**Band gaps of crystals that contain tin**

Using LDA in GPAW with local orbitals, we calculated the band gaps of 9 crystals that contain tin, and the results are listed below. Before these calculations, the crystal structures were relaxed with r2SCAN+D3(BJ). The mean atomic mass is not a calculated result. It follows directly from the formula.

| crystal | structure | band gap (eV) | mean atomic mass (u) |
|---|---|---|---|
| MgSn5O6 | Pm | 0.633 | 59.5 |
| TaSnS4 | P3m1 | 0.000 | 71.3 |
| ZrSn3S8 | P2/m | 0.325 | 58.7 |
| TiSnSe3S | Pm | 0.000 | 72.6 |
| ZrSn2Se3S3 | Cm | 0.174 | 73.5 |
| MgSn3O4 | Pmm2 | 0.405 | 55.6 |
| ZnSn5O6 | Pm | 0.611 | 62.9 |
| VSnSe2S2 | Pm | 0.000 | 65.3 |
| Zr2Sn3Se10 | C2/m | 0.000 | 88.6 |

The 3 crystals that contain oxygen have a mean band gap of 0.550 eV. The rest average 0.083 eV. There is a general tendency for the mean atomic mass to be lower in crystals whose band gap is larger. Exceptions exist. Take ZrSn2Se3S3: its band gap, 0.174 eV, is larger than that of VSnSe2S2, 0.000 eV. Yet its mean atomic mass, 73.5 u, is higher than that of VSnSe2S2, 65.3 u.